Each of the 11 films with (0001) faces below was calculated with r2SCAN in GPAW, and the table gives the resulting surface energy, mean nearest-neighbour distance and work function.

\begin{tabular}{lrrrrr}
\hline
crystal & crystal structure & film & surface energy (J/m²) & mean nearest-neighbour distance (Å) & work function (eV) \\
\hline
GaAs(0001) & R-3m & 13.3 Å & 1.330 & 2.46 & 4.144 \\
WSi2(0001) & P6\_222 & 6.6 Å & 2.080 & 2.52 & 4.279 \\
NbSi2(0001) & P6\_222 & 6.6 Å & 2.375 & 2.59 & 4.057 \\
Cu3Sn(0001) & P6\_3/mmc & 4.3 Å & 1.029 & 2.59 & 4.445 \\
WMo2(0001) & CdI2 type & 10.9 Å & 3.232 & 2.60 & 3.995 \\
Cu2Sn3(0001) & P6\_3/mmc & 12.6 Å & 0.661 & 2.64 & 4.316 \\
Te(0001) & P3\_121 & 10.0 Å & 0.378 & 2.76 & 4.646 \\
Ge(0001) & hcp & 10.0 Å & 0.239 & 2.80 & 4.427 \\
Al(0001) & P6\_3/mmc & 4.6 Å & 0.865 & 2.82 & 4.153 \\
Li(0001) & hcp & 5.0 Å & 0.518 & 2.96 & 3.429 \\
La(0001) & hcp & 6.0 Å & 0.659 & 3.57 & 3.288 \\
\hline
\end{tabular}

No crystal here has a surface energy above that of WMo2(0001), which is 3.232 J/m², and none has one below that of Ge(0001), which is 0.239 J/m². The mean nearest-neighbour distance and the surface energy tend to run against each other. A larger mean nearest-neighbour distance usually comes with a lower surface energy.

One case against the tendency: WMo2(0001) has a mean nearest-neighbour distance of 2.60 Å and GaAs(0001) one of 2.46 Å, but the surface energy of WMo2(0001) (3.232 J/m²) is higher than that of GaAs(0001) (1.330 J/m²). The tendency also breaks for La(0001) and Ge(0001). The mean nearest-neighbour distance is larger for La(0001) (3.57 Å) than for Ge(0001) (2.80 Å), yet the surface energy is higher for La(0001) (0.659 J/m²) than for Ge(0001) (0.239 J/m²). Compare WMo2(0001) and Cu2Sn3(0001). Their mean nearest-neighbour distances nearly match (2.60 Å against 2.64 Å), while their surface energies are clearly apart (3.232 J/m² against 0.661 J/m²).